# Table of outward shift of the neighbours and defect formation energy for point defects in crystals that contain titanium

This table contains 10 point defects in crystals that contain titanium with their outward shift of the neighbours and defect formation energy, calculated with SevenNet-l3i5 in SevenNet 0.13.0.

```json
[
  {"crystal": "Ti2NbCN2", "crystal structure": "Amm2", "defect": "Nb vacancy (next to 2 C and 4 N), cell of 23 atoms", "mean outward shift of neighbours (Å)": 0.040, "defect formation energy (eV)": 3.5},
  {"crystal": "ZrTi3Si8", "crystal structure": "C222", "defect": "Si-on-Ti antisite (site 1 of 2), cell of 24 atoms", "mean outward shift of neighbours (Å)": 0.069, "defect formation energy (eV)": 3.2},
  {"crystal": "Hf2TiCN2", "crystal structure": "I4/mmm", "defect": "C vacancy, cell of 29 atoms", "mean outward shift of neighbours (Å)": 0.048, "defect formation energy (eV)": 2.0},
  {"crystal": "TiPt7Si8", "crystal structure": "Pm", "defect": "Si vacancy (site 2 of 8), cell of 31 atoms", "mean outward shift of neighbours (Å)": 0.017, "defect formation energy (eV)": 0.8},
  {"crystal": "HfTiPb2O6", "crystal structure": "P4mm", "defect": "Hf vacancy, cell of 39 atoms", "mean outward shift of neighbours (Å)": 0.160, "defect formation energy (eV)": 13.1},
  {"crystal": "TiNbN2", "crystal structure": "I4_1/amd", "defect": "Nb-on-Ti antisite, cell of 32 atoms", "mean outward shift of neighbours (Å)": 0.059, "defect formation energy (eV)": 1.8},
  {"crystal": "TiSnO4", "crystal structure": "Pmn2_1", "defect": "Sn vacancy, cell of 23 atoms", "mean outward shift of neighbours (Å)": 0.139, "defect formation energy (eV)": 10.6},
  {"crystal": "Ba2ZrTiO6", "crystal structure": "Fm-3m", "defect": "O vacancy, cell of 29 atoms", "mean outward shift of neighbours (Å)": 0.082, "defect formation energy (eV)": 5.6},
  {"crystal": "Mg2TiO4", "crystal structure": "Imma", "defect": "Mg-on-Ti antisite, cell of 28 atoms", "mean outward shift of neighbours (Å)": 0.092, "defect formation energy (eV)": 6.2},
  {"crystal": "TiSiC2", "crystal structure": "P3m1", "defect": "C-on-Si antisite, cell of 36 atoms", "mean outward shift of neighbours (Å)": -0.318, "defect formation energy (eV)": 3.8}
]
```

- The data show a general tendency for defect formation energy to increase as outward shift of the neighbours increases.
- The Nb-on-Ti antisite in TiNbN2 and the C-on-Si antisite in TiSiC2 do not follow this tendency. The outward shift of the neighbours of the Nb-on-Ti antisite in TiNbN2 is larger (0.059 Å vs. -0.318 Å), yet its defect formation energy is lower than that of the C-on-Si antisite in TiSiC2 (1.8 eV vs. 3.8 eV).
- Of all entries, the Hf vacancy in HfTiPb2O6 has the largest outward shift of the neighbours, at 0.160 Å, and the C-on-Si antisite in TiSiC2 the smallest, at -0.318 Å.